This table covers 16 crystals of space group P3m1. For each of them it gives the mean nearest-neighbour distance, band gap and minimum optical phonon frequency. The values come from vdW-DF-C09 calculations run in SIESTA 5.4.2.

```json
[
  {"crystal": "Pb2TeSe", "mean nearest-neighbour distance (Å)": 3.066, "band gap (eV)": 0.8, "min. optical phonon at Γ (cm⁻¹)": 19.27},
  {"crystal": "MgCdTe2", "mean nearest-neighbour distance (Å)": 2.807, "band gap (eV)": 1.4, "min. optical phonon at Γ (cm⁻¹)": 23.07},
  {"crystal": "MgCdSe2", "mean nearest-neighbour distance (Å)": 2.604, "band gap (eV)": 1.4, "min. optical phonon at Γ (cm⁻¹)": 45.73},
  {"crystal": "PtSnSeS3", "mean nearest-neighbour distance (Å)": 2.528, "band gap (eV)": 0.4, "min. optical phonon at Γ (cm⁻¹)": 32.43},
  {"crystal": "MgCdS2", "mean nearest-neighbour distance (Å)": 2.484, "band gap (eV)": 2.0, "min. optical phonon at Γ (cm⁻¹)": 61.22},
  {"crystal": "Si3Pb", "mean nearest-neighbour distance (Å)": 2.452, "band gap (eV)": 0.0, "min. optical phonon at Γ (cm⁻¹)": 45.49},
  {"crystal": "Si3Sn", "mean nearest-neighbour distance (Å)": 2.435, "band gap (eV)": 0.0, "min. optical phonon at Γ (cm⁻¹)": 60.76},
  {"crystal": "Ge3C", "mean nearest-neighbour distance (Å)": 2.145, "band gap (eV)": 0.0, "min. optical phonon at Γ (cm⁻¹)": 77.39},
  {"crystal": "BSbP2", "mean nearest-neighbour distance (Å)": 2.126, "band gap (eV)": 0.0, "min. optical phonon at Γ (cm⁻¹)": 72.59},
  {"crystal": "GaBP2", "mean nearest-neighbour distance (Å)": 2.096, "band gap (eV)": 0.3, "min. optical phonon at Γ (cm⁻¹)": 110.95},
  {"crystal": "MgSnN2", "mean nearest-neighbour distance (Å)": 2.068, "band gap (eV)": 0.0, "min. optical phonon at Γ (cm⁻¹)": 118.53},
  {"crystal": "GaInN2", "mean nearest-neighbour distance (Å)": 2.012, "band gap (eV)": 0.2, "min. optical phonon at Γ (cm⁻¹)": 101.23},
  {"crystal": "Zn2CuO3", "mean nearest-neighbour distance (Å)": 1.953, "band gap (eV)": 0.0, "min. optical phonon at Γ (cm⁻¹)": 64.77},
  {"crystal": "InBSbN", "mean nearest-neighbour distance (Å)": 1.912, "band gap (eV)": 0.0, "min. optical phonon at Γ (cm⁻¹)": 61.55},
  {"crystal": "MgGeN2", "mean nearest-neighbour distance (Å)": 1.897, "band gap (eV)": 0.0, "min. optical phonon at Γ (cm⁻¹)": 150.14},
  {"crystal": "MgSiN2", "mean nearest-neighbour distance (Å)": 1.798, "band gap (eV)": 1.4, "min. optical phonon at Γ (cm⁻¹)": 202.07}
]
```

In most pairs of crystals, the one with the higher minimum optical phonon frequency has the smaller mean nearest-neighbour distance. GaBP2 and InBSbN go against this tendency. GaBP2 has the higher minimum optical phonon frequency, 110.95 cm⁻¹ against 61.55 cm⁻¹. Yet its mean nearest-neighbour distance is larger, 2.096 Å against 1.912 Å. The series MgCdS2 61.22 cm⁻¹, MgCdSe2 45.73 cm⁻¹, MgCdTe2 23.07 cm⁻¹ differs in one element only. That element moves down its group, and the minimum optical phonon frequency drops with each step. Taken together, the 5 crystals that contain nitrogen average 126.70 cm⁻¹ in minimum optical phonon frequency. The remaining crystals average 55.79 cm⁻¹. MgCdS2 and InBSbN have nearly the same minimum optical phonon frequency, 61.22 cm⁻¹ and 61.55 cm⁻¹. Their mean nearest-neighbour distances differ clearly, 2.484 Å against 1.912 Å.